# Results for point defects in crystals that contain selenium: change in volume per atom and distance to the site's neighbours

Below are 7 point defects in crystals that contain selenium with their change in volume per atom and distance to the site's neighbours. All values come from PBE+D3(BJ) calculations run in the unnamed plane-wave code.

| crystal | crystal structure | defect | change in volume (%) | mean distance to neighbours (Å) |
|---|---|---|---|---|
| WSe2 | P6_3/mmc | 12.5% V, −0.5% biaxial strain in the (0001) plane | -0.9 | 2.4792 |
| TaNb3Se4S4 | P3m1 | V-doped, cell of 36 atoms | -0.6 | 2.5124 |
| HfSnSe2S2 | P3m1 | Sb-doped, cell of 24 atoms | -0.3 | 2.9006 |
| Nb2W2Se3S5 | P3m1 | 12.5% V | -0.1 | 2.4313 |
| V2W2SeS7 | Pm | 7.14% Cl | 0.0 | 2.4171 |
| Ga2In2Se3S | P3m1 | 12.5% Pb | 1.9 | 2.7253 |
| NbW2MoSe8 | P3m1 | Sb-doped, cell of 48 atoms | 2.0 | 2.6798 |

No clear trend connects the change in volume per atom with the distance to the site's neighbours here. Among the 4 crystals that contain tungsten, the distance to the site's neighbours averages 2.5019 Å. The other crystals average 2.7128 Å. The distance to the site's neighbours is largest for Sb-doped HfSnSe2S2 and smallest for V2W2SeS7 with 7.14% Cl, with values of 2.9006 Å and 2.4171 Å.